# Density of states near the Fermi level, maximum atomic spin moment and work function for films with (111) faces that contain platinum

This table gives the density of states near the Fermi level, maximum atomic spin moment and work function of 7 films with (111) faces that contain platinum. The values come from r2SCAN calculations run in the unnamed code. These calculations start from structures relaxed with PBEsol.

| crystal | crystal structure | film | DOS within 0.2 eV of the Fermi level (states/eV per atom) | max. spin moment of an atom (μB) | work function (eV) |
|---|---|---|---|---|---|
| Ti2Co3Pt3(111) | – | 8 Å, Pt at the surface | 0.7 | 1.4 | 5.288 |
| Fe2Ni3Pt3(111) | – | 8 Å, Pt at the surface | 0.5 | 3.2 | 5.285 |
| MnPt3(111) | Cu3Au type | 6.7 Å | 0.8 | 4.2 | 5.174 |
| Fe6AuPt(111) | – | 8 Å, Au at the surface | 1.0 | 3.1 | 5.051 |
| Fe3Pt(111) | Cu3Au type | 4.2 Å | 0.8 | 3.2 | 4.926 |
| Fe6PdPt(111) | – | 8 Å, Pd at the surface | 1.1 | 3.1 | 4.888 |
| Fe6NiPt(111) | – | 8 Å, Ni at the surface | 1.1 | 3.1 | 4.844 |

Among these crystals, the work function is largest for Ti2Co3Pt3(111) (5.288 eV). It is smallest for Fe6NiPt(111) (4.844 eV). The work function mostly falls as the density of states near the Fermi level rises. Crystals with a higher density of states near the Fermi level usually show a smaller work function. Against the trend, the work function of Ti2Co3Pt3(111) is larger than that of Fe2Ni3Pt3(111), at 5.288 eV against 5.285 eV. This holds although the density of states near the Fermi level of Ti2Co3Pt3(111) is higher, at 0.7 states/eV per atom against 0.5 states/eV per atom.